**Crystals of four elements: mean nearest-neighbour distance and formation energy**

Using the unnamed code at the PBEsol level, we obtained the mean nearest-neighbour distance and formation energy of 10 crystals of four elements, as listed below. Only the mean atomic mass is derived from the formula, not from the calculations.

| crystal | structure | mean nearest-neighbour distance (Å) | formation energy (eV/atom) | mean atomic mass (u) |
|---|---|---|---|---|
| In2Co3Ag3Bi2 | Pmm2 | 2.55 | 0.25 | 115 |
| Ti2NbAl5Co4 | Pm | 2.53 | -0.33 | 47 |
| Ca4In4SbAs3 | R3m | 2.86 | -0.61 | 81 |
| HfWCN | P3m1 | 2.20 | -0.70 | 97 |
| CsKOs4O12 | I-4m2 | 2.02 | -1.29 | 62 |
| Sr2Zn3As2O2 | I4/mmm | 2.38 | -1.34 | 61 |
| ZrTiVN3 | I4mm | 2.05 | -1.59 | 39 |
| Li2VO2F | C2/m | 1.98 | -2.51 | 19 |
| Hf2WMoO10 | Cm | 1.88 | -2.58 | 57 |
| SrTi2PbO6 | Amm2 | 2.01 | -2.82 | 49 |

A higher formation energy is, for most entries, accompanied by a larger mean nearest-neighbour distance. One departure from this trend involves In2Co3Ag3Bi2 and Ca4In4SbAs3: although the formation energy of In2Co3Ag3Bi2 is higher (0.25 eV/atom versus -0.61 eV/atom), its mean nearest-neighbour distance, 2.55 Å, is smaller than that of Ca4In4SbAs3, 2.86 Å. At 2.86 Å, the mean nearest-neighbour distance of Ca4In4SbAs3 is the largest in the table. That of Hf2WMoO10, 1.88 Å, is the smallest. Some of these crystals exist only on paper, and calculations of this kind cannot tell whether all of them can be made.